**Crystals of space group P-1: calculated formation energy and band gap**

The following table gives the formation energy and band gap of 8 crystals of space group P-1, as calculated with PBE in GPAW 26.7.0.

```
crystal     formation energy (eV/atom)  band gap (eV)
KInBP2HO9                       -2.062           4.09
Mo6PbSe4S4                      -0.624           0.00
ZrHfTi2O8                       -3.192           2.15
RbInBP2HO9                      -2.058           4.06
Pb4AsTe2Br                      -0.413           0.32
Pb10TeSeS8                      -0.518           0.48
AlInAg2O4                       -1.442           0.79
Hg2B2O5                         -1.452           2.59
```

Of the crystals in the table, Pb4AsTe2Br had the highest formation energy, at -0.413 eV/atom, and ZrHfTi2O8 the lowest, at -3.192 eV/atom. A tendency was apparent for the formation energy to be lower in crystals whose band gap was larger. A comparison of RbInBP2HO9 and ZrHfTi2O8 gave a contrary result: RbInBP2HO9 had a larger band gap (4.06 eV, against 2.15 eV for ZrHfTi2O8), but its formation energy was higher (-2.058 eV/atom, against -3.192 eV/atom). A mean formation energy of -0.518 eV/atom was found for the 3 crystals that contain lead, and one of -2.041 eV/atom for the rest.